For 8 crystals of space group P3m1, the effective electron mass, band gap and effective hole mass were calculated with LDA in ABINIT and are given in the table. The crystal structures were relaxed with PBEsol before these calculations.

```
crystal	electron mass (mₑ)	band gap (eV)	hole mass (mₑ)
ScAl2InN4	0.291	1.62	0.59
YAl2InN4	0.222	1.38	0.49
MgZnSeS	0.163	1.51	0.49
HfSi5C6	0.447	1.08	0.46
MgZnSe2	0.119	1.45	0.32
Al3AsP2	0.323	1.24	0.30
ZrSi5C6	0.306	0.69	0.27
Al4SbAs3	0.129	0.47	0.25
```

Among the crystals listed, the band gap is largest for ScAl2InN4 at 1.62 eV and smallest for Al4SbAs3 at 0.47 eV. The effective hole mass mostly increases along with the band gap. This does not hold for MgZnSe2 and YAl2InN4. The band gap of MgZnSe2 is larger, 1.45 eV against 1.38 eV, while its effective hole mass is smaller, 0.32 mₑ against 0.49 mₑ.